We consider 15 crystals of two elements. Their volume per atom, density, elastic constant C11 and Poisson's ratio, given in the table, are results of SevenNet-l3i5 calculations carried out in SevenNet 0.13.0.

```
crystal,structure,volume per atom (Å³),density (g/cm³),C11 (GPa),Poisson's ratio
PtSe,rock salt,18.67,12.2,220.7,0.3895
HfO2,P4_2/nmc,11.25,10.4,355.0,0.3708
Th2Al,I4/mcm,28.18,9.6,103.7,0.3619
Cr3Si,Fm-3m,11.63,6.6,257.2,0.3844
LuAl2,cubic Laves,19.43,6.5,128.1,0.3059
InP,rock salt,21.26,5.7,123.9,0.3436
CdSe,zinc blende,29.94,5.3,55.4,0.3602
FeSi2,P4/mmm,12.54,4.9,224.6,0.3558
CdS,zinc blende,26.20,4.6,65.2,0.3688
CuCl,wurtzite,19.69,4.2,64.2,0.4092
TiO2,rutile,10.70,4.1,261.4,0.2991
GeO2,P3_221,14.41,4.0,59.7,0.2271
SiGe,zinc blende,21.87,3.8,122.7,0.2844
MgO,rock salt,9.63,3.5,240.3,0.2032
K3Bi,Fm-3m,41.56,3.3,13.3,0.3346
```

In most cases, the crystals whose Poisson's ratio is higher are also those whose density is higher. One exception is CuCl. Its Poisson's ratio of 0.4092 exceeds the 0.3619 of Th2Al, while its density, at 4.2 g/cm³, is lower than that of Th2Al, at 9.6 g/cm³. If we separate the 4 crystals that contain oxygen from the rest, we find a mean Poisson's ratio of 0.2751 for them and of 0.3544 for the others.